**Table of density of states near the Fermi level and work function for films with (100) faces**

This table covers 11 films with (100) faces. For each, it gives the density of states near the Fermi level and work function. We calculated them with PBE in CP2K 2026.2. Before these calculations, the structures were relaxed with a different method, PBEsol.

| crystal | crystal structure | film | DOS within 0.2 eV of the Fermi level (states/eV per atom) | work function (eV) |
|---|---|---|---|---|
| IrO2(100) | rutile | 6.7 Å | 0.78 | 6.269 |
| RuO2(100) | rutile | 4.5 Å | 0.90 | 5.394 |
| AlCuRu2(100) | Pmn2_1 | 6.5 Å | 0.84 | 4.883 |
| Rh5Ru(100) | C2/m | 11.3 Å | 1.23 | 4.769 |
| CoSbS(100) | Pmn2_1 | 9.0 Å | 0.68 | 4.670 |
| ZrTa4C5(100) | C2/m | 18.3 Å | 0.32 | 4.449 |
| CdCoAs(100) | P4/nmm | 6.0 Å | 0.83 | 4.345 |
| TiNiSi2(100) | Pmn2_1 | 7.6 Å | 0.45 | 4.259 |
| CoGe(100) | C2/m | 17.0 Å | 0.67 | 4.022 |
| TiSi2(100) | Fddd | 4.8 Å | 0.61 | 3.940 |
| BaMg2Pb2(100) | P4/nmm | 4.9 Å | 0.46 | 3.302 |

Crystals with a higher density of states near the Fermi level mostly have a larger work function as well. Rh5Ru(100) and IrO2(100) break the pattern. The density of states near the Fermi level is 1.23 states/eV per atom for Rh5Ru(100) and 0.78 states/eV per atom for IrO2(100). The work function is 4.769 eV for Rh5Ru(100) and 6.269 eV for IrO2(100), so that of Rh5Ru(100) is smaller. CoGe(100) and ZrTa4C5(100) also break the trend. CoGe(100) has the higher density of states near the Fermi level, 0.67 states/eV per atom compared with 0.32 states/eV per atom. But its work function, 4.022 eV, is smaller than the 4.449 eV of ZrTa4C5(100). Of all crystals here, IrO2(100) has the largest work function, with 6.269 eV. At the other end is BaMg2Pb2(100), with 3.302 eV.